Calculations with PBE+D4 in the unnamed code give the band gaps of 8 crystals of three elements. The table collects the results. The mean atomic mass is not a result of the calculations. It follows directly from the formula.

```
crystal	band gap (eV)	mean atomic mass (u)
MgO2H2 (P-3m1)	4.40	11.7
BeSO4 (I-4)	7.03	17.5
ZnAl2O4 (spinel)	4.02	26.2
ZrSiO4 (I4_1/amd)	4.69	30.6
HfSiO4 (I4_1/amd)	5.39	45.1
ZnSnO3 (R3c)	1.24	46.4
CuInS2 (chalcopyrite)	0.04	60.6
Lu2AlSb2 (Immm)	0.00	124.1
```

On the whole, the mean atomic mass is lower where the band gap is larger. This is a tendency, not a law. HfSiO4 is an exception. Its band gap is larger than that of MgO2H2 (5.39 eV against 4.40 eV). Yet its mean atomic mass, 45.1 u, is higher than that of MgO2H2, 11.7 u. Among these crystals, the band gap of BeSO4 is largest, namely 7.03 eV. That of Lu2AlSb2 is smallest, namely 0.00 eV.

Band gaps calculated with PBE+D4 are usually smaller than measured ones.